# Table of density and mean nearest-neighbour distance for crystals of four elements

Using SIESTA 5.4.2 with LDA, the density and mean nearest-neighbour distance were calculated for 9 crystals of four elements. The table shows the results.

```
crystal	structure	density (g/cm³)	mean nearest-neighbour distance (Å)
YInGe2O7	C2	5.309	1.84
Hf2ZnGeO6	R3	8.338	2.04
SbAsTe2S	C2/m	6.104	2.70
Ag2SnPbS4	C2/m	6.991	2.66
Zn5CdTe3S3	P3m1	5.269	2.43
LiCoIrSi	F-43m	11.017	2.41
TaWMo2Se8	Pmm2	8.334	2.54
Zr3HfCN3	Pm-3m	8.933	2.27
Ta3Nb3P2N4	P1	10.656	2.25
```

The mean nearest-neighbour distance ranges from 1.84 Å for YInGe2O7 to 2.70 Å for SbAsTe2S. In this table, no clear link between the mean nearest-neighbour distance and the density can be seen. With almost equal mean nearest-neighbour distance, 2.43 Å for Zn5CdTe3S3 and 2.41 Å for LiCoIrSi, the two crystals still differ clearly in density, 5.269 g/cm³ against 11.017 g/cm³.

Whether each of these crystals can be made is not shown by calculations of this kind, and a few of them exist only on paper.